Crystals of space group I4_1/amd and their calculated effective hole mass and formation energy

This entry collects the effective hole mass and formation energy of 11 crystals of space group I4_1/amd. The values are results of PBEsol calculations performed with CP2K 2026.2.

| crystal | hole mass (mₑ) | formation energy (eV/atom) |
|---|---|---|
| MgWO4 | 4.1 | −2.34 |
| SrAg2S2 | 0.4 | −0.89 |
| MgMoO4 | 4.3 | −2.17 |
| LiInO2 | 1.1 | −1.75 |
| LuNbO4 | 1.4 | −3.08 |
| NaReO4 | 2.7 | −1.86 |
| LuVO4 | 6.4 | −3.05 |
| HfSiS4 | 0.9 | −1.08 |
| NbBS4 | 0.9 | −0.68 |
| InPO4 | 3.2 | −1.94 |
| TiSiS4 | 1.0 | −0.87 |

As a rule, the effective hole mass and the formation energy move in opposite directions in this table, although individual crystals may depart from this. Compare MgMoO4 and LuNbO4: the effective hole mass is larger for MgMoO4 (4.3 mₑ against 1.4 mₑ), whereas the formation energy of MgMoO4 is higher (−2.17 eV/atom against −3.08 eV/atom). This does not follow the tendency. Of the crystals in the table, LuVO4 has the largest effective hole mass, at 6.4 mₑ, and SrAg2S2 the smallest, at 0.4 mₑ. The 4 crystals that contain sulfur have a mean effective hole mass of 0.8 mₑ, while the remaining crystals have a mean of 3.3 mₑ.